For 14 crystals that contain arsenic we calculated the band gap, mean nearest-neighbour distance and formation energy with r2SCAN+D3(BJ), using the unnamed code. The results are collected in the table below.

| crystal | structure | band gap (eV) | mean nearest-neighbour distance (Å) | formation energy (eV/atom) |
|---|---|---|---|---|
| AlInBiAs | R3m | 0.000 | 2.57 | -0.1958 |
| Ca6Ag6SbAsP4 | P-6 | 0.000 | 2.77 | -0.8765 |
| AlGaB10As2N10 | P1 | 0.000 | 1.53 | -0.9592 |
| Lu2Bi2AsCl | P3m1 | 0.000 | 2.92 | -0.7492 |
| Ga2In2AsN3 | P3m1 | 0.000 | 2.08 | -0.1535 |
| AlGa2BAs4 | Pmm2 | 0.598 | 2.19 | 0.2494 |
| AgHgAsTe3 | Cc | 0.865 | 2.67 | -0.0633 |
| SbAsS3 | C2/m | 0.897 | 2.37 | -0.2544 |
| AsH2C8SF3 | P-1 | 1.219 | 1.35 | -0.3154 |
| Ga7As6P | R3 | 1.273 | 2.41 | -0.4558 |
| Al3Ga2InAs6 | P31m | 1.347 | 2.46 | -0.4992 |
| Al3Ga2As5 | R3m | 1.565 | 2.44 | -0.5387 |
| AlGa2As2P | P3m1 | 1.576 | 2.40 | -0.5281 |
| Hg3AsSe3SI | P6_3mc | 1.623 | 2.53 | -0.2940 |

Although the mean nearest-neighbour distance of SbAsS3 (2.37 Å) almost matches that of AlGa2As2P (2.40 Å), the band gap does not: 0.897 eV against 1.576 eV. Knowing the mean nearest-neighbour distance of a crystal in this set does not tell you much about its band gap. Group the rows into the 3 crystals that contain sulfur and the rest. The first group has a mean band gap of 1.246 eV, the second a mean of 0.657 eV. These results do not establish that each crystal can be made. Some of them exist only as calculated structures.